Using SIESTA with PBE, we calculated the maximum gap near the Fermi level and maximum atomic spin moment of 10 point defects in crystals that contain potassium, and the results are collected in the table. Structures used here were relaxed beforehand with PBEsol.

```
crystal	crystal structure	defect	max. gap near the Fermi level (eV)	max. spin moment of an atom (μB)
KMnF3	cubic perovskite	Ni-doped, cell of 40 atoms	1.36	4.473
KFeSe2	C2/c	Mg-doped, cell of 32 atoms	0.28	2.994
K3NaCr2O8	P-3m1	12.5% Br	2.49	0.855
KZn2BCl2O3	R32	Se-doped, cell of 36 atoms	3.15	0.827
K2Na3F5	R-3m	H interstitial, cell of 31 atoms	2.63	0.574
K2PtCl6	Fm-3m	Pt vacancy, cell of 35 atoms	1.42	0.558
K3Ta2NbO9	P4/mmm	F interstitial, cell of 31 atoms	1.23	0.522
K4NiPtH4	P4/mmm	K vacancy (5-fold site), cell of 29 atoms	0.28	0.410
K4ZnP2	R-3m	Ag-doped, +3% biaxial strain in the (0001) plane, cell of 28 atoms	0.80	0.314
K3ZnH5	I4/mcm	K vacancy (10-fold site), cell of 35 atoms	3.90	0.137
```

Between maximum gap near the Fermi level and maximum atomic spin moment, the table shows no evident link. Crystals that contain zinc, 3 in all, reach a mean maximum gap near the Fermi level of 2.62 eV. The remaining ones come to 1.38 eV.